# Films with (100) faces that contain tin: calculated electron affinity and band gap

For 7 films with (100) faces that contain tin, the table lists the electron affinity and band gap as computed with LDA. I ran all calculations in SIESTA 5.4.2. For the crystal structures, I relied on a prior relaxation performed with PBEsol.

```
crystal          crystal structure             film  electron affinity (eV)  band gap (eV)
Si3Ge2Sn(100)                 Imm2  4.0 Å, H-capped                    3.32            1.5
Si5Sn(100)                   I-4m2  7.9 Å, H-capped                    3.76            0.8
Sn4PbSe5(100)               I4/mmm            8.5 Å                    4.03            0.7
Ag2SnTe3(100)                 Imm2            4.6 Å                    4.24            0.7
GeSn2C(100)                 Pmn2_1            7.8 Å                    4.28            0.3
Na2CdSnTe4(100)              I-42m           12.3 Å                    4.84            0.7
Mg2SiSnN4(100)                 I-4           11.8 Å                    5.11            0.2
```

Crystals with a larger band gap tend to have a smaller electron affinity. Compare Na2CdSnTe4(100) and GeSn2C(100). The band gap of Na2CdSnTe4(100) is larger (0.7 eV against 0.3 eV), but its electron affinity is larger (4.84 eV against 4.28 eV), contrary to the tendency. At the upper end of the band gap values lies Si3Ge2Sn(100) with 1.5 eV. At the lower end lies Mg2SiSnN4(100) with 0.2 eV.